## Crystals that contain germanium: density of states near the Fermi level, formation energy, mean nearest-neighbour distance and density

This table covers 7 crystals that contain germanium. Listed are density of states near the Fermi level, formation energy, mean nearest-neighbour distance and density, calculated at the r2SCAN level with the unnamed plane-wave code.

```json
[
  {"crystal": "Cu2GeO3 (Imm2)", "DOS within 0.2 eV of the Fermi level (states/eV per atom)": 0.1, "formation energy (eV/atom)": -0.967, "mean nearest-neighbour distance (Å)": 1.822, "density (g/cm³)": 5.788},
  {"crystal": "ScRhGe (P-62m)", "DOS within 0.2 eV of the Fermi level (states/eV per atom)": 0.4, "formation energy (eV/atom)": -1.065, "mean nearest-neighbour distance (Å)": 2.613, "density (g/cm³)": 7.441},
  {"crystal": "ThGe2 (Cmcm)", "DOS within 0.2 eV of the Fermi level (states/eV per atom)": 0.3, "formation energy (eV/atom)": -0.655, "mean nearest-neighbour distance (Å)": 2.830, "density (g/cm³)": 8.857},
  {"crystal": "Ni2Ge (P-62m)", "DOS within 0.2 eV of the Fermi level (states/eV per atom)": 0.3, "formation energy (eV/atom)": -0.254, "mean nearest-neighbour distance (Å)": 2.362, "density (g/cm³)": 8.976},
  {"crystal": "Ni2Pd2SiGe (P4mm)", "DOS within 0.2 eV of the Fermi level (states/eV per atom)": 0.1, "formation energy (eV/atom)": -0.545, "mean nearest-neighbour distance (Å)": 2.342, "density (g/cm³)": 9.151},
  {"crystal": "ThNi2Ge2 (P4/nmm)", "DOS within 0.2 eV of the Fermi level (states/eV per atom)": 0.5, "formation energy (eV/atom)": -0.742, "mean nearest-neighbour distance (Å)": 2.541, "density (g/cm³)": 9.908},
  {"crystal": "W2SiGe (Cmmm)", "DOS within 0.2 eV of the Fermi level (states/eV per atom)": 0.6, "formation energy (eV/atom)": 0.412, "mean nearest-neighbour distance (Å)": 2.549, "density (g/cm³)": 13.042}
]
```

The highest density in the table belongs to W2SiGe at 13.042 g/cm³, the lowest to Cu2GeO3 at 5.788 g/cm³. Crystals with a higher density mostly have a higher formation energy as well. ThNi2Ge2 and Ni2Ge do not fit this pattern. Density is higher for ThNi2Ge2 (9.908 g/cm³ against 8.976 g/cm³), while its formation energy is lower (−0.742 eV/atom against −0.254 eV/atom).